### Calculated net spin moment per atom, volume per atom and formation energy of crystals of three elements

The net spin moment per atom, volume per atom and formation energy of the 12 crystals of three elements in the following table are calculated values, obtained with PBE+U as implemented in VASP. The mean atomic mass needs no calculation of the crystal and is obtained from the formula alone.

```
crystal,structure,net moment per atom (μB),volume per atom (Å³),mean atomic mass (u),formation energy (eV/atom)
Li6Mn2O7,C2/m,0.0,8.77,17.6,-2.122
Li6FeO4,P1,0.4,9.73,14.7,-1.910
InCo8O13,R-3,1.0,11.01,36.1,-1.161
FeOF,P4_2/m,0.0,11.31,30.3,-2.129
CrHgO3,P4/mbm,0.4,11.59,60.1,-1.323
Mn11NiO16,P2,0.1,11.65,32.8,-1.980
EuB2C2,P4_2/mmc,1.4,11.79,39.5,-0.176
EuCo4C,P6/mmm,0.5,12.58,66.6,0.074
Li2Eu2Fe15,R-3m,1.0,13.95,60.8,0.195
GdNi9Sn4,I4/mcm,0.5,15.20,82.9,-0.249
Eu2Cu3Si5,Ibam,1.4,17.26,63.5,-0.349
Gd5In11Co6,Cmmm,1.5,21.12,109.2,-0.267
```

The volume per atom is largest for Gd5In11Co6, at 21.12 Å³, and smallest for Li6Mn2O7, at 8.77 Å³. The volume per atom and the mean atomic mass tend to rise together: where the volume per atom is larger, the mean atomic mass is mostly higher too.

Li6FeO4 and Li6Mn2O7 go against this: Li6FeO4 has the larger volume per atom of the two (9.73 Å³ against 8.77 Å³), yet its mean atomic mass is lower (14.7 u against 17.6 u). Taken separately, the 6 crystals that contain oxygen average 10.68 Å³ in volume per atom, and the rest average 15.32 Å³.